Calculations with GLLB-SC in GPAW yield the minimum direct gaps of the 11 crystals of two elements in the table. The crystal structures had been relaxed beforehand with r2SCAN+D3(BJ). No calculation is needed for the mean atomic mass, which follows from the formula.

```
crystal           mean atomic mass (u)  minimum direct gap (eV)
BaI2 (CdI2 type)                   130                      6.6
PbI2 (P6_3mc)                      154                      3.8
SnI4 (P-43m)                       125                      2.1
InS (R3m)                           73                      1.7
TeI (Aea2)                         127                      1.8
CdBr2 (R-3m)                        91                      4.9
WSe2 (P6_3/mmc)                    114                      1.9
HgI2 (P4_2/nmc)                    151                      2.1
PbI2 (P3m1)                        154                      3.8
BaI2 (Pnma)                        130                      5.7
RuO4 (C2/c)                         33                      3.9
```

The minimum direct gap does not follow the mean atomic mass in any clear way here. No crystal in the table exceeds the minimum direct gap of BaI2 (CdI2 type) (6.6 eV), and none falls below that of InS (1.7 eV).